Minimum optical phonon frequency, maximum zone-centre phonon frequency without LO shift and volume per atom of crystals that contain aluminium

For this exercise I calculated the minimum optical phonon frequency, maximum zone-centre phonon frequency without LO shift and volume per atom of 8 crystals that contain aluminium with SevenNet-0, running SevenNet, and collected the results in the table below. The formula alone fixes the mean atomic mass, so this column does not depend on the calculations.

```
crystal	structure	mean atomic mass (u)	min. optical phonon at Γ (cm⁻¹)	max. phonon at Γ, no LO shift (cm⁻¹)	volume per atom (Å³)
LaMgAlO4	I4mm	36	-288.1	814.3	12.52
SrNbAl2O6	R32	33	-228.7	804.6	10.50
SrHfAl2O6	R32	42	-234.0	788.0	10.42
AlAuO2	P6_3/mmc	64	47.5	668.7	11.52
Y6ScAlN8	C2/m	45	27.4	608.8	13.64
AlFe2W	Heusler	81	145.3	320.6	12.61
PrAl2Ag2	P4/nmm	82	45.3	307.0	20.96
AlGaTe3	C2/m	96	13.1	240.2	30.02
```

The maximum zone-centre phonon frequency without LO shift ranges from 240.2 cm⁻¹ for AlGaTe3 up to 814.3 cm⁻¹ for LaMgAlO4. A higher maximum zone-centre phonon frequency without LO shift tends to come with a lower mean atomic mass here, although the pattern is not strict. Not every pair fits. The mean atomic mass of LaMgAlO4 is higher than that of SrNbAl2O6 (36 u against 33 u), although the maximum zone-centre phonon frequency without LO shift of LaMgAlO4 is higher (814.3 cm⁻¹ against 804.6 cm⁻¹). Averaged over the 4 crystals that contain oxygen, the maximum zone-centre phonon frequency without LO shift is 768.9 cm⁻¹, against 369.1 cm⁻¹ for the rest.

A word on reading the phonon frequencies below: any negative value is really an imaginary frequency shown with a minus sign. Such a frequency means that the structure is not stable in this form. These results do not show that every crystal here can be made, and a few exist only on paper.